Calculations with r2SCAN+rVV10 in VASP 6.6.1 give the net spin moments per atom listed below for 10 crystals that contain titanium. All calculations use crystal structures that had previously been relaxed with PBE+D3(BJ). Unlike the other columns, the mean atomic mass is not calculated but taken from the formula.

```
crystal    structure  mean atomic mass (u)  net moment per atom (μB)
TiPS3            R-3                    35                     0.197
Ti2Br3Cl3         R3                    55                     0.250
TiReMo2S8       P3m1                    57                     0.072
TiVI6          P-31m                   108                     0.368
LiTi3O6        P-3m1                    25                     0.099
TiReSe4        P-6m2                    92                     0.136
TiV3Se4S4      P-6m2                    54                     0.235
Ti3ReS8        P-6m2                    49                     0.032
TiIrBr6           C2                    90                     0.125
Ti2I3Cl3          Pm                    73                     0.008
```

Within this table, the net spin moment per atom and the mean atomic mass appear to be unrelated. The net spin moment per atom is largest for TiVI6, at 0.368 μB, and smallest for Ti2I3Cl3, at 0.008 μB.